# Table of band gaps for crystals of space group I-42d

The table lists the band gaps of 6 crystals of space group I-42d, calculated with SCAN0 in VASP 6.6.1. Prior to these calculations, the structures were relaxed with HSE06. Unlike the other columns, the mean atomic mass was derived from the chemical formula rather than from the calculations.

```
crystal  mean atomic mass (u)  band gap (eV)
GaAuS2                  82.70          1.804
GaCuS2                  49.35          3.075
AgGaS2                  60.43          3.151
AlAgS2                  49.74          4.125
KGaS2                   43.24          4.708
NaGaS2                  39.21          4.783
```

The band gap ranged from 1.804 eV for GaAuS2 to 4.783 eV for NaGaS2. On the whole, the band gap and the mean atomic mass moved in opposite directions: crystals whose band gap was larger mostly had a lower mean atomic mass. An exception was AgGaS2, whose band gap of 3.151 eV exceeded the 3.075 eV of GaCuS2, while its mean atomic mass of 60.43 u was higher than the 49.35 u of GaCuS2.